## Net spin moment per atom, density of states near the Fermi level and degree of spin polarisation near the Fermi level in crystals with the half-Heusler structure

The net spin moment per atom, density of states near the Fermi level and degree of spin polarisation near the Fermi level of 6 crystals with the half-Heusler structure were calculated with r2SCAN in VASP 6.6.1 and are tabulated below.

<table>
<tr><th>crystal</th><th>net moment per atom (μB)</th><th>DOS within 0.2 eV of the Fermi level (states/eV per atom)</th><th>degree of spin polarisation (%)</th></tr>
<tr><td>MnPtSb</td><td>1.383</td><td>0.30</td><td>41.98</td></tr>
<tr><td>TmNiAs</td><td>0.639</td><td>2.83</td><td>95.03</td></tr>
<tr><td>MnRhSb</td><td>1.229</td><td>0.59</td><td>3.52</td></tr>
<tr><td>MnPtAs</td><td>1.372</td><td>0.30</td><td>51.50</td></tr>
<tr><td>MnPtP</td><td>1.351</td><td>0.35</td><td>77.06</td></tr>
<tr><td>MnAuSi</td><td>1.361</td><td>0.25</td><td>47.08</td></tr>
</table>

TmNiAs has the highest density of states near the Fermi level in the table, at 2.83 states/eV per atom, and MnAuSi the lowest, at 0.25 states/eV per atom. The net spin moment per atom broadly runs against the density of states near the Fermi level: crystals whose density of states near the Fermi level is higher mostly have a smaller net spin moment per atom.

The tendency does not hold for MnPtSb and MnAuSi: the density of states near the Fermi level of MnPtSb is higher (0.30 states/eV per atom against 0.25 states/eV per atom), while its net spin moment per atom is larger (1.383 μB against 1.361 μB). Crystals that contain platinum, 3 in number, average a density of states near the Fermi level of 0.32 states/eV per atom, the others 1.22 states/eV per atom.